**Minimum direct gap, electron affinity and ionisation energy for a set of films that contain oxygen**

This table contains 8 films that contain oxygen and their minimum direct gap, electron affinity and ionisation energy, each calculated with AM05 in SIESTA. The geometries used here had been relaxed with PBE.

| crystal | crystal structure | film | minimum direct gap (eV) | electron affinity (eV) | ionisation energy (eV) |
|---|---|---|---|---|---|
| ZnSiO3(100) | C2/m | 5.9 Å | 3.18 | 4.059 | 7.23 |
| LuNbO4(001) | P2/c | 10.5 Å | 3.14 | 4.014 | 7.15 |
| Al4GeO8(001) | C2/m | 15.2 Å | 1.76 | 4.866 | 6.62 |
| Al2O3(0001) | R-3c | 8.7 Å | 4.86 | 1.731 | 6.57 |
| NaAlO2(010) | Pna2_1 | 7.1 Å | 3.10 | 2.500 | 5.56 |
| MgO(110) | zinc blende | 6.5 Å | 3.15 | 2.359 | 5.27 |
| Li2PdO2(010) | Immm | 7.6 Å | 1.08 | 3.337 | 4.07 |
| HfO2(010) | P2_1/c | 10.4 Å | 2.27 | 1.174 | 3.44 |

Where the ionisation energy is higher, the electron affinity is usually larger as well. The tendency does not hold for Al2O3(0001) and Li2PdO2(010). Although Al2O3(0001) has the higher ionisation energy, 6.57 eV compared with 4.07 eV, its electron affinity of 1.731 eV is smaller than the 3.337 eV of Li2PdO2(010).

Although Al4GeO8(001) and Al2O3(0001) differ little in ionisation energy, with 6.62 eV and 6.57 eV, the electron affinity is 4.866 eV for Al4GeO8(001) and 1.731 eV for Al2O3(0001). ZnSiO3(100) shows the highest ionisation energy, 7.23 eV, while HfO2(010) shows the lowest ionisation energy, 3.44 eV.